**Calculated mean nearest-neighbour distance, elastic constant C11, density and elastic constant C33 for crystals that contain lead**

For 8 crystals that contain lead, the mean nearest-neighbour distance, elastic constant C11, density and elastic constant C33 were calculated with SevenNet-0, using SevenNet 0.13.0. The results are collected in the table that follows.

\begin{tabular}{lrrrrr}
\hline
crystal & structure & mean nearest-neighbour distance (Å) & C11 (GPa) & density (g/cm³) & C33 (GPa) \\
\hline
Ca2PbF6 & P-3m1 & 2.390 & 101 & 4.9 & 109.53 \\
Si5Ge2Pb & R3m & 2.409 & 89 & 4.3 & 80.76 \\
Au5Pb2O6 & P-31m & 2.151 & 99 & 11.6 & 140.08 \\
NiPdPb & P4/nmm & 2.708 & 135 & 11.7 & 197.50 \\
Sr2HfPbO6 & P4/mmm & 2.254 & 226 & 7.3 & 257.83 \\
HgPbTeSe & R3m & 2.851 & 37 & 6.6 & 43.87 \\
TiTaPb2O6 & P4/mmm & 2.153 & 304 & 9.3 & 257.86 \\
CaTiBePb2 & P4/nmm & 2.761 & 64 & 7.3 & 94.30 \\
\hline
\end{tabular}

There is a general tendency for the elastic constant C11 to be higher where the elastic constant C33 is higher. The trend fails for Au5Pb2O6 against Ca2PbF6: Au5Pb2O6 leads in elastic constant C33 (140.08 GPa against 109.53 GPa), but its elastic constant C11 is lower (99 GPa against 101 GPa).